Fermi velocity and mean nearest-neighbour distance of crystals with the Heusler structure: calculated values

For each of 9 crystals with the Heusler structure, the Fermi velocity and mean nearest-neighbour distance were calculated with LDA using SIESTA 5.4.2 and are given in the table below.

| crystal | mean Fermi velocity (×10⁵ m/s) | mean nearest-neighbour distance (Å) |
|---|---|---|
| MgCdAg2 | 14.118 | 2.82 |
| Al2AuPd | 12.798 | 2.67 |
| Li2CdPb | 10.990 | 2.87 |
| ScAlAu2 | 7.017 | 2.79 |
| ScInNi2 | 5.020 | 2.65 |
| Al2CoRu | 4.270 | 2.50 |
| LiSc2Ru | 4.198 | 2.76 |
| TiAlNi2 | 2.910 | 2.50 |
| TiInNi2 | 2.873 | 2.59 |

Most crystals with a larger mean nearest-neighbour distance also show a higher Fermi velocity. ScAlAu2 departs from the tendency relative to Al2AuPd: a larger mean nearest-neighbour distance (2.79 Å against 2.67 Å) with a lower Fermi velocity (7.017 ×10⁵ m/s against 12.798 ×10⁵ m/s). LiSc2Ru also runs against the tendency. Its mean nearest-neighbour distance is larger than that of ScInNi2 (2.76 Å against 2.65 Å), yet its Fermi velocity is lower than that of ScInNi2 (4.198 ×10⁵ m/s against 5.020 ×10⁵ m/s).